## The minimum direct gap and refractive index of crystals of four elements from calculation

For 13 crystals of four elements, the minimum direct gap and refractive index given below were calculated with PBEsol in VASP.

| crystal | minimum direct gap (eV) | long-wavelength refractive index |
|---|---|---|
| Sc2SiGeO7 (Cm) | 4.61 | 1.93 |
| Mg3Zn3W2N8 (Pm) | 3.15 | 2.43 |
| Sc2TaNbO8 (P2) | 3.69 | 2.31 |
| LaNbSi2O8 (I-4m2) | 2.46 | 2.15 |
| Ca2AuBrO2 (R-3m) | 2.79 | 2.10 |
| ZrGe2SnO8 (Cmmm) | 1.78 | 2.18 |
| CsTlP2S6 (Imm2) | 1.62 | 2.24 |
| CsAlC2O6 (R-3) | 4.79 | 1.64 |
| ZnCdGe2O6 (R3) | 2.04 | 2.14 |
| SrCaTi2O6 (I-42m) | 2.21 | 2.52 |
| Mg3ZnCd2Te6 (Cm) | 1.30 | 2.67 |
| LaLuAl2O6 (Imm2) | 4.36 | 2.11 |
| Mg2GeSnP4 (I-4) | 1.48 | 3.09 |

Ordered by minimum direct gap, the crystals fall roughly into the reverse order of refractive index. One departure from this trend concerns Mg3Zn3W2N8 and ZnCdGe2O6. Although the minimum direct gap of Mg3Zn3W2N8 is larger (3.15 eV versus 2.04 eV), its refractive index is higher (2.43 versus 2.14). Crystals that contain magnesium, 3 in number, average 2.73 in refractive index, while the remainder average 2.13. The calculations leave open whether each of these crystals can be made, and several exist only as theoretical structures.